Results for crystals of two elements: elastic constant C11, degree of spin polarisation near the Fermi level and Young's modulus

This table summarises the elastic constant C11, degree of spin polarisation near the Fermi level and Young's modulus of 10 crystals of two elements. Each value comes from an LDA calculation run in SIESTA.

<table>
<tr><th>crystal</th><th>C11 (GPa)</th><th>degree of spin polarisation (%)</th><th>Young's modulus (GPa)</th></tr>
<tr><td>ZnCo (CsCl type)</td><td>268</td><td>70.7</td><td>241.0</td></tr>
<tr><td>Fe3Sn (Cu3Au type)</td><td>238</td><td>70.1</td><td>181.9</td></tr>
<tr><td>MnZn (CsCl type)</td><td>185</td><td>61.0</td><td>160.4</td></tr>
<tr><td>FeNi3 (Cu3Au type)</td><td>364</td><td>58.7</td><td>323.6</td></tr>
<tr><td>Ni3Pt (Cu3Au type)</td><td>349</td><td>56.0</td><td>287.8</td></tr>
<tr><td>NiPd3 (Cu3Au type)</td><td>287</td><td>52.0</td><td>194.7</td></tr>
<tr><td>TiZn2 (cubic Laves)</td><td>269</td><td>40.5</td><td>231.4</td></tr>
<tr><td>TaFe3 (Cu3Au type)</td><td>356</td><td>37.5</td><td>279.7</td></tr>
<tr><td>NiPt3 (Cu3Au type)</td><td>390</td><td>36.5</td><td>278.2</td></tr>
<tr><td>VFe3 (Cu3Au type)</td><td>404</td><td>22.9</td><td>355.7</td></tr>
</table>

The degree of spin polarisation near the Fermi level ranges from 22.9 % for VFe3 to 70.7 % for ZnCo. On the whole, the elastic constant C11 tends to fall as the degree of spin polarisation near the Fermi level rises. For FeNi3 and TiZn2 the pattern is reversed: FeNi3 has the higher degree of spin polarisation near the Fermi level (58.7 % vs 40.5 %) but the higher elastic constant C11 (364 GPa vs 269 GPa). A second departure from the trend is found for ZnCo and MnZn. Although the degree of spin polarisation near the Fermi level of ZnCo is higher (70.7 % compared with 61.0 %), its elastic constant C11 is higher, at 268 GPa against 185 GPa for MnZn.